All the values in the table below come from calculations, not measurements: PET-OMat-S+D3(BJ) in UPET was used to work out the mean nearest-neighbour distance, Young's modulus and bulk modulus of 11 crystals of space group Pm.

| crystal | mean nearest-neighbour distance (Å) | Young's modulus (GPa) | bulk modulus (GPa) |
|---|---|---|---|
| AlInTeSe | 2.5663 | 38 | 27.13 |
| AlGaInSb2As | 2.5894 | 67 | 51.79 |
| Ga4SbAsP2 | 2.4070 | 97 | 65.91 |
| TaNbAs2O10 | 1.8480 | 174 | 116.90 |
| Bi2SeS2 | 2.7967 | 43 | 32.59 |
| ScAl4Ga2InP8 | 2.3757 | 88 | 78.86 |
| GaIn3S4 | 2.4576 | 46 | 32.35 |
| Al2In2SbAsP2 | 2.4756 | 78 | 62.22 |
| AlGaInSb3 | 2.6858 | 61 | 47.56 |
| W3MoTe3Se4S | 2.5506 | 82 | 53.58 |
| Y3Al3InSbN8 | 1.9839 | 130 | 104.54 |

Of the crystals in the table, Bi2SeS2 has the largest mean nearest-neighbour distance, at 2.7967 Å, and TaNbAs2O10 has the smallest, at 1.8480 Å. The mean nearest-neighbour distance and the Young's modulus tend to move in opposite directions in this table, although not without exception. Not every pair follows this. The Young's modulus of AlGaInSb2As (67 GPa) is higher than that of GaIn3S4 (46 GPa), even though AlGaInSb2As has a larger mean nearest-neighbour distance, 2.5894 Å against 2.4576 Å. We see this again for AlGaInSb3 and AlInTeSe. Here AlGaInSb3 has the larger mean nearest-neighbour distance, 2.6858 Å compared with 2.5663 Å for AlInTeSe. Even so, its Young's modulus is higher, at 61 GPa as opposed to 38 GPa.